Computed with PBEsol+D3 (GPAW): volume per atom and minimum direct gap for 6 crystals of space group P6_3mc.

| crystal | volume per atom (Å³) | minimum direct gap (eV) |
|---|---|---|
| ZnS | 18.729 | 2.2 |
| Ga2SeS | 22.385 | 1.1 |
| SiC | 10.336 | 3.2 |
| CdS | 23.967 | 1.1 |
| H4NF | 9.651 | 6.6 |
| ZnTe | 27.004 | 1.4 |

Where the minimum direct gap is larger, the volume per atom is mostly smaller. An exception: ZnTe has a larger minimum direct gap than Ga2SeS (1.4 eV, 1.1 eV), and still its volume per atom is larger (27.004 Å³, 22.385 Å³). ZnTe has the largest volume per atom (27.004 Å³), H4NF the smallest (9.651 Å³).